### Computed effective electron mass and effective hole mass for crystals that contain zinc

Each row of the table is one of 10 crystals that contain zinc, and the columns give the effective electron mass and effective hole mass. These values were obtained by calculation with mBJ in VASP. Before these calculations, the crystal structures had been relaxed with a different method, PBEsol.

| crystal | structure | electron mass (mₑ) | hole mass (mₑ) |
|---|---|---|---|
| Zn2SiGeN4 | Pc | 0.31 | 1.2 |
| Zn2GeO4 | spinel | 0.34 | 1.5 |
| Zn3TeSeS | P3m1 | 0.23 | 0.4 |
| Zn4CdS5 | I-4m2 | 0.28 | 0.6 |
| Zn3HgS4 | Cm | 0.26 | 0.7 |
| ZnGaInSe4 | I-4 | 0.20 | 0.4 |
| HfZnO3 | R-3c | 0.46 | 2.0 |
| Zn3SeS2 | I-4m2 | 0.24 | 0.5 |
| ZnPbSeS | P3m1 | 0.55 | 0.6 |
| Mg2Zn3SeS4 | R3m | 0.28 | 0.6 |

Splitting the table helps here. Crystals that contain sulfur, 6 in all, average 0.6 mₑ in effective hole mass, and the rest average 1.3 mₑ. As a rough rule, crystals with a larger effective hole mass also tend to have a larger effective electron mass. The trend breaks for Zn2SiGeN4 and ZnPbSeS: Zn2SiGeN4 has a larger effective hole mass (1.2 mₑ, against 0.6 mₑ for ZnPbSeS), but the effective electron mass of Zn2SiGeN4 is smaller, at 0.31 mₑ against 0.55 mₑ. These calculations do not settle whether all of the crystals can be made. Some of them have so far only been studied on paper.